The table lists the mean nearest-neighbour distance and formation energy of 8 crystals that contain lead, calculated with RPBE in GPAW.

| crystal | structure | mean nearest-neighbour distance (Å) | formation energy (eV/atom) |
|---|---|---|---|
| TiPb2O6 | C222 | 1.94 | -1.257 |
| Ba2SnPbO6 | Fm-3m | 2.30 | -1.730 |
| Si4GePb | P3m1 | 2.44 | 0.213 |
| Ru4Si3Pb | R3 | 2.47 | -0.174 |
| Si6SnPb | R3m | 2.49 | 0.219 |
| PbF2 | fluorite | 2.63 | -2.287 |
| MgPbTeSe | P3m1 | 2.78 | -0.678 |
| GeSn3Pb2 | Imm2 | 2.88 | 0.122 |

The largest mean nearest-neighbour distance is found for GeSn3Pb2, the smallest mean nearest-neighbour distance for TiPb2O6. The data give no consistent trend linking formation energy to mean nearest-neighbour distance.